For 6 elemental crystals we calculated the mean nearest-neighbour distance, density of states near the Fermi level and density with MS2, using GPAW. The results are collected in the table below.

```
crystal  structure  mean nearest-neighbour distance (Å)  DOS within 0.2 eV of the Fermi level (states/eV per atom)  density (g/cm³)
Ta             fcc                                2.952                                                      1.179             16.5
Sn         diamond                                2.822                                                      0.037              5.7
Pt             fcc                                2.764                                                      1.715             21.7
Mo             bcc                                2.720                                                      0.588             10.3
Rh        P6_3/mmc                                2.685                                                      1.349             12.5
Ge        I4_1/amd                                2.645                                                      0.381              6.6
```

Of the crystals listed, Pt has the highest density of states near the Fermi level (1.715 states/eV per atom) and Sn has the lowest density of states near the Fermi level (0.037 states/eV per atom). In most rows, a higher density of states near the Fermi level is paired with a higher density. Treat this as a tendency, not a rule. A counterexample: Rh (density of states near the Fermi level 1.349 states/eV per atom, density 12.5 g/cm³) and Ta (density of states near the Fermi level 1.179 states/eV per atom, density 16.5 g/cm³). The density of states near the Fermi level of Rh is higher, yet its density is lower.